## Computed maximum zone-centre phonon frequency without LO shift and density for crystals of space group P2_1/m

Calculations with PET-OMAD-S, carried out in UPET, provide the maximum zone-centre phonon frequency without LO shift and density of the 9 crystals of space group P2_1/m listed in the table below. Whereas the other quantities were calculated, the mean atomic mass is fixed by the chemical formula.

\begin{tabular}{lrrr}
\hline
crystal & max. phonon at Γ, no LO shift (cm⁻¹) & mean atomic mass (u) & density (g/cm³) \\
\hline
Pt2SiGe & 379.63 & 122.72 & 13.130 \\
TaNb & 184.45 & 136.93 & 12.906 \\
Ta3VC4 & 728.54 & 80.23 & 12.764 \\
InBiS2 & 321.45 & 96.98 & 6.152 \\
Si2PbN4 & 995.07 & 45.63 & 5.843 \\
Ge3C & 674.24 & 57.48 & 5.542 \\
Si2SnN4 & 998.05 & 32.99 & 4.435 \\
GeSn2P4 & 388.62 & 61.99 & 3.912 \\
SiGe2P4 & 493.10 & 42.46 & 3.181 \\
\hline
\end{tabular}

In most cases, a higher mean atomic mass is accompanied by a lower maximum zone-centre phonon frequency without LO shift. Ta3VC4 departs from this tendency: its mean atomic mass is higher than that of SiGe2P4 (80.23 u against 42.46 u), yet its maximum zone-centre phonon frequency without LO shift is higher (728.54 cm⁻¹ against 493.10 cm⁻¹). The highest maximum zone-centre phonon frequency without LO shift in the table belongs to Si2SnN4, at 998.05 cm⁻¹, while the lowest is that of TaNb, at 184.45 cm⁻¹.